Table of minimum direct gaps for crystals of three elements

Here are calculated minimum direct gaps for 10 crystals of three elements. The calculations were done with PBEsol+D3 in PySCF 2.15.1. All structures come from an earlier relaxation with PBEsol. The mean atomic mass column comes from the chemical formula alone.

```
crystal   structure  mean atomic mass (u)  minimum direct gap (eV)
ZnCd3Se4      P-43m                 89.81                    0.581
LiAlH4        P-43m                  6.33                    5.091
Cd3HgS4        P3m1                 83.26                    0.324
AlIn3P4       P-4m2                 61.92                    1.049
ZnCd3S4       P-43m                 66.36                    1.149
ZnCd3Te4      P-43m                114.13                    0.794
Cd3HgTe4       P3m1                131.03                    0.210
Cd2SeS         P3m1                 83.96                    0.631
AlInP2        P-4m2                 50.94                    1.325
Zn2SeS           Cm                 60.45                    1.534
```

As a rule, the higher the mean atomic mass, the smaller the minimum direct gap, although the trend is not strict. ZnCd3Te4 does not fit the trend. Compared with Cd3HgS4, its mean atomic mass is higher (114.13 u against 83.26 u), while its minimum direct gap is larger (0.794 eV against 0.324 eV). ZnCd3S4 1.149 eV, ZnCd3Se4 0.581 eV, ZnCd3Te4 0.794 eV: here the minimum direct gap shows no steady trend down the group. For the crystals that contain aluminium, 3 in all, the minimum direct gap averages 2.488 eV. For the remaining ones it averages 0.746 eV.